The mean nearest-neighbour distances of 10 crystals that contain silicon appear in the table that follows. They come from calculations with Tersoff, carried out in LAMMPS. We should add that the mean atomic mass comes from the formula of each crystal rather than from the calculations.

| crystal | mean atomic mass (u) | mean nearest-neighbour distance (Å) |
|---|---|---|
| SiO2 (Cmcm) | 20 | 1.64 |
| SiO2 (P4_12_12) | 20 | 1.64 |
| SiO2 (C222_1) | 20 | 1.64 |
| SiO2 (P2_13) | 20 | 1.64 |
| Si15Ge (Amm2) | 31 | 2.35 |
| Si7Ge (C2/m) | 34 | 2.36 |
| Si7Ge (I-42m) | 34 | 2.36 |
| Si3Ge (P-4m2) | 39 | 2.37 |
| SiGe2 (C222_1) | 58 | 2.44 |
| SiGe3 (C2/m) | 61 | 2.41 |

The mean nearest-neighbour distance and the mean atomic mass broadly rise together: the crystals with a larger mean nearest-neighbour distance are, for the most part, those with a higher mean atomic mass. Compare SiGe2 with SiGe3: SiGe2 has the larger mean nearest-neighbour distance, 2.44 Å as against 2.41 Å, and yet its mean atomic mass (58 u) is lower than that of SiGe3 (61 u).